For 13 crystals that contain potassium, the volume per atom and band gap were obtained from r2SCAN calculations carried out with VASP, and the results are collected in the following table.

```
crystal    structure  volume per atom (Å³)  band gap (eV)
K2TaCl6        Fm-3m                  26.7          0.000
K6NbAsSe8         R3                  32.1          1.770
KHgSe           C2/m                  31.0          0.923
KHF2            R-3m                  16.9          7.383
KScNb2O6        Amm2                  13.0          0.000
KAlSiO4         P31c                  14.4          5.219
KI         rock salt                  44.6          4.576
K2InAgBr6      Fm-3m                  32.7          0.686
KInS2           R-3m                  24.0          2.504
KTaO3          Fd-3m                  14.9          3.857
KGaS2          I-42d                  25.2          3.155
K3InCl6        Fm-3m                  31.8          4.396
K5NaSe3        P-62m                  36.4          1.632
```

Among the crystals in the table, KI has the largest volume per atom, at 44.6 Å³, while KScNb2O6 has the smallest, at 13.0 Å³. Knowing the volume per atom of a crystal in the table gives little indication of its band gap.